Computed density of states near the Fermi level and defect formation energy for copper vacancies in crystals that contain copper

The table below lists the density of states near the Fermi level and defect formation energy of 9 copper vacancies in crystals that contain copper, calculated with PBE in SIESTA.

| crystal | crystal structure | defect | DOS within 0.4 eV of the Fermi level (states/eV per atom) | defect formation energy (eV) |
|---|---|---|---|---|
| CuPt3 | Cu3Au type | Cu vacancy, cell of 31 atoms | 0.89 | 0.927 |
| FeCu2GeS4 | I-42m | Cu vacancy, cell of 31 atoms | 0.33 | 0.333 |
| Al4CoCu | P4/mmm | Cu vacancy, cell of 23 atoms | 0.47 | 0.733 |
| MnAl4Cu | I422 | Cu vacancy, cell of 23 atoms | 0.42 | 0.799 |
| AlCu | P4/mmm | Cu vacancy, +1.5% biaxial strain in the (001) plane, cell of 31 atoms | 0.31 | 0.329 |
| Al4CuRh | I422 | Cu vacancy, cell of 23 atoms | 0.44 | 1.085 |
| Al3CuAg2 | P3m1 | Cu vacancy, cell of 23 atoms | 0.32 | 0.905 |
| BaYCu2O5 | P4/mmm | Cu vacancy, cell of 35 atoms | 0.49 | 2.231 |
| Al3Cu2 | P-3m1 | Cu vacancy, cell of 29 atoms | 0.30 | 0.654 |

As a rule, though with some exceptions, the density of states near the Fermi level is higher for crystals whose defect formation energy is higher. Compared with the Cu vacancy in Al4CoCu, the Cu vacancy in Al3CuAg2 has a higher defect formation energy (0.905 eV versus 0.733 eV) but a lower density of states near the Fermi level (0.32 states/eV per atom versus 0.47 states/eV per atom), contrary to the general pattern.

Only neutral defects are treated, and the energies assume exchange of atoms with the pure elements.